We run PBEsol calculations in VASP on 9 crystals that contain hafnium and collect their band gaps in the table below. The structures we start from come out of an earlier relaxation with PBE, not with the method used here. One column is not a calculated result: the mean atomic mass, which we read off the formula.

| crystal | structure | band gap (eV) | mean atomic mass (u) |
|---|---|---|---|
| ZrHfCN | P-6m2 | 0.00 | 74 |
| Hf2GeO6 | C222 | 4.31 | 58 |
| HfSiO4 | F-43m | 4.86 | 45 |
| HfTa3O8 | P4/mmm | 0.00 | 71 |
| HfSi4Ge5 | I-4m2 | 0.00 | 65 |
| BaHfSO2 | P4/mmm | 1.98 | 76 |
| LiHf2BiO6 | P4/mmm | 1.82 | 67 |
| Sr2HfTiO6 | P4/mmm | 2.34 | 50 |
| HfSn2 | P6_222 | 0.00 | 139 |

If we compare any two crystals, the one with the higher mean atomic mass most often has the smaller band gap. Take BaHfSO2 and HfSi4Ge5. The mean atomic mass of BaHfSO2 is higher, 76 u against 65 u, but its band gap, 1.98 eV, is larger than that of HfSi4Ge5, 0.00 eV. We get a mean band gap of 2.55 eV for the 6 crystals that contain oxygen and 0.00 eV for all the others.